Work function, density of states near the Fermi level and mean nearest-neighbour distance of films that contain lutetium, calculated values

For 16 films that contain lutetium, the work function, density of states near the Fermi level and mean nearest-neighbour distance were computed with PBEsol in the unnamed plane-wave code. The table shows them.

```
crystal           crystal structure                     film  work function (eV)  DOS within 0.2 eV of the Fermi level (states/eV per atom)  mean nearest-neighbour distance (Å)
LuC2(100)                    I4/mmm                    5.3 Å               3.527                                                        0.3                                1.658
Lu2Hf3B10(11-20)                  –   8 Å, Lu at the surface               3.305                                                        0.3                                1.977
LuNi4P2(001)               P4_2/mnm                    8.9 Å               4.409                                                        0.7                                2.292
LuScS2(001)                       –  11 Å, Sc at the surface               2.882                                                        0.6                                2.574
LuZrS2(001)                       –  11 Å, Zr at the surface               3.254                                                        0.5                                2.599
LuS(001)                          –  11 Å, Lu at the surface               2.555                                                        0.5                                2.619
LuYS2(001)                        –   11 Å, Y at the surface               2.509                                                        0.5                                2.670
ThLuAl6(11-20)                P-6m2                    9.4 Å               3.824                                                        0.5                                2.805
Th3LuSi2Ge2(010)                  –  12 Å, Lu at the surface               3.687                                                        0.9                                2.829
LaLuSe2(110)                      –   8 Å, Lu at the surface               3.391                                                        0.7                                2.838
LuScSb(101)                       –   7 Å, Lu at the surface               3.234                                                        1.7                                2.949
LuZr(010)                        Cm                    8.2 Å               3.111                                                        1.3                                3.070
Lu3Hf2(0001)                      –  13 Å, Hf at the surface               4.149                                                        2.0                                3.158
CaLa2Lu3(11-20)                   –  11 Å, Ca at the surface               2.842                                                        1.5                                3.345
La2Lu3(0001)                      –  13 Å, La at the surface               3.227                                                        1.8                                3.381
LaLu(11-20)                 WC type                   10.6 Å               2.916                                                        1.7                                3.401
```

- The mean nearest-neighbour distance is largest for LaLu(11-20) (3.401 Å) and smallest for LuC2(100) (1.658 Å).
- As a tendency, a larger mean nearest-neighbour distance goes with a higher density of states near the Fermi level.
- Not every pair follows the tendency. LuYS2(001) has a larger mean nearest-neighbour distance than LuNi4P2(001) (2.670 Å against 2.292 Å), yet its density of states near the Fermi level of 0.5 states/eV per atom is lower than the 0.7 states/eV per atom of LuNi4P2(001).
- A further exception is ThLuAl6(11-20) compared with LuScS2(001). ThLuAl6(11-20) has the larger mean nearest-neighbour distance (2.805 Å versus 2.574 Å), while its density of states near the Fermi level of 0.5 states/eV per atom is lower than that of LuScS2(001), which is 0.6 states/eV per atom.